## Calculated maximum shift of a host atom and gap between filled and empty levels for point defects in crystals that contain tellurium

Listed here are 12 point defects in crystals that contain tellurium together with their maximum shift of a host atom and gap between filled and empty levels, which were obtained from r2SCAN calculations in the unnamed code.

| crystal | crystal structure | defect | max. shift of a host atom (Å) | gap between filled and empty levels (eV) |
|---|---|---|---|---|
| ZnHg3Te2Se2 | Cm | Zn vacancy, cell of 31 atoms | 0.27 | 0.000 |
| Zn2TeSe | P-4m2 | Zn-on-Te antisite, cell of 32 atoms | 0.64 | 1.334 |
| ZnHg2Te3 | Cm | Zn vacancy (site 2 of 2), cell of 23 atoms | 0.23 | 0.000 |
| Mg3Cd3Te2S4 | Pm | Cd-on-Mg antisite (site 1 of 3), cell of 48 atoms | 0.09 | 1.424 |
| Hg5Te2S3 | R3m | S vacancy (site 2 of 3), cell of 29 atoms | 2.31 | 0.000 |
| Pb7TeSeS5 | R3m | S vacancy (site 2 of 5), cell of 41 atoms | 0.11 | 0.305 |
| MgTe | NiAs type | O interstitial, cell of 49 atoms | 0.85 | 1.568 |
| Li4Nb3Mn3Te2O16 | Cm | Li vacancy (site 2 of 4), cell of 27 atoms | 0.22 | 0.621 |
| Ge2Sn4Te3Se3 | Pm | Se vacancy (site 1 of 3), cell of 23 atoms | 1.56 | 0.000 |
| Zn2CdTe2S | Cm | Te vacancy (next to 1 Cd and 3 Zn), cell of 35 atoms | 1.43 | 1.499 |
| HgCdTe2 | P3m1 | Te-on-Cd antisite, cell of 36 atoms | 0.31 | 0.277 |
| RuTe2 | Pa-3 | Ru-on-Te antisite, cell of 24 atoms | 0.15 | 0.268 |

Here the maximum shift of a host atom and the gap between filled and empty levels appear to be largely unrelated. At the upper end of the range of maximum shift of a host atom lies the S vacancy in Hg5Te2S3 with 2.31 Å, and at the lower end the Cd-on-Mg antisite in Mg3Cd3Te2S4 with 0.09 Å.